For each of 6 crystals of space group R3m, we calculated the mean nearest-neighbour distance and minimum optical phonon frequency with r2SCAN, using the unnamed plane-wave code, and the results are collected in the table below.

```
crystal,mean nearest-neighbour distance (Å),min. optical phonon at Γ (cm⁻¹)
CdTe,2.8392,24
Al3B2AsP4,2.1686,68
In5As3P2,2.5923,34
In2O3,2.1236,94
YSc2InN4,2.2997,101
Ga7Sb6As,2.6092,28
```

The minimum optical phonon frequency is highest for YSc2InN4 (101 cm⁻¹) and lowest for CdTe (24 cm⁻¹). As a rule, though not without exceptions, the crystals whose mean nearest-neighbour distance is larger have a lower minimum optical phonon frequency. YSc2InN4 and Al3B2AsP4 are an example that does not fit. Although the mean nearest-neighbour distance of YSc2InN4 is larger (2.2997 Å, versus 2.1686 Å for Al3B2AsP4), its minimum optical phonon frequency is higher (101 cm⁻¹, versus 68 cm⁻¹).